**On the minimum optical phonon frequency, volume per atom and minimum direct gap of crystals of two elements**

The table lists minimum optical phonon frequency, volume per atom and minimum direct gap for 8 crystals of two elements, calculated with revPBE in VASP. Unlike the other columns, the mean atomic mass follows from the formula alone.

\begin{tabular}{lrrrr}
\hline
crystal & min. optical phonon at Γ (cm⁻¹) & volume per atom (Å³) & mean atomic mass (u) & minimum direct gap (eV) \\
\hline
Cu2O (Pn-3m) & 75.8 & 13.70 & 47.7 & 0.4 \\
CuCl (wurtzite) & 37.9 & 20.92 & 49.5 & 0.6 \\
Si3Ge (P3m1) & 88.7 & 21.51 & 39.2 & 0.6 \\
Si7Ge (P-4m2) & 103.1 & 21.10 & 33.7 & 0.8 \\
Si2Ge (P3m1) & 75.1 & 21.83 & 42.9 & 1.1 \\
Si5Ge (Imm2) & 119.0 & 21.24 & 35.5 & 1.1 \\
SiC (wurtzite) & 256.6 & 10.60 & 20.0 & 3.9 \\
AlN (wurtzite) & 236.7 & 10.76 & 20.5 & 4.0 \\
\hline
\end{tabular}

Crystals whose minimum optical phonon frequency is higher tend to have a lower mean atomic mass. An exception: Cu2O has the higher minimum optical phonon frequency (75.8 cm⁻¹ against 75.1 cm⁻¹ for Si2Ge) but a higher mean atomic mass (47.7 u against 42.9 u). The minimum optical phonon frequency spans from 37.9 cm⁻¹ for CuCl to 256.6 cm⁻¹ for SiC.

Measured volumes are usually slightly smaller than those from revPBE, so its densities are usually slightly too low.